## Calculated effective electron mass, minimum direct gap and electron affinity for sheets that contain sulfur

Below are the effective electron mass, minimum direct gap and electron affinity of 7 sheets that contain sulfur. We calculated them with rVV10, using the unnamed code.

```json
[
  {"crystal": "SnS2", "form": "single layer", "electron mass (mₑ)": 0.40, "minimum direct gap (eV)": 1.66, "electron affinity (eV)": 5.5},
  {"crystal": "InS", "form": "4 layers", "electron mass (mₑ)": 0.18, "minimum direct gap (eV)": 0.68, "electron affinity (eV)": 5.3},
  {"crystal": "SiS2", "form": "3 layers", "electron mass (mₑ)": 0.29, "minimum direct gap (eV)": 1.86, "electron affinity (eV)": 5.3},
  {"crystal": "In2SeS", "form": "2 layers", "electron mass (mₑ)": 0.17, "minimum direct gap (eV)": 0.94, "electron affinity (eV)": 4.9},
  {"crystal": "MoS2", "form": "single layer", "electron mass (mₑ)": 0.48, "minimum direct gap (eV)": 1.63, "electron affinity (eV)": 4.5},
  {"crystal": "InSbS", "form": "2 layers", "electron mass (mₑ)": 0.20, "minimum direct gap (eV)": 1.32, "electron affinity (eV)": 4.2},
  {"crystal": "In2SiS3", "form": "2 layers", "electron mass (mₑ)": 0.88, "minimum direct gap (eV)": 1.95, "electron affinity (eV)": 3.1}
]
```

Of all the crystals here, In2SiS3 has the largest effective electron mass: 0.88 mₑ. At the other end sits In2SeS, with 0.17 mₑ. Crystals with a larger effective electron mass tend to have a larger minimum direct gap as well. The rule is not strict. MoS2 is an exception. Its effective electron mass is larger than that of SiS2 (0.48 mₑ against 0.29 mₑ). Yet its minimum direct gap is smaller: 1.63 eV against 1.86 eV.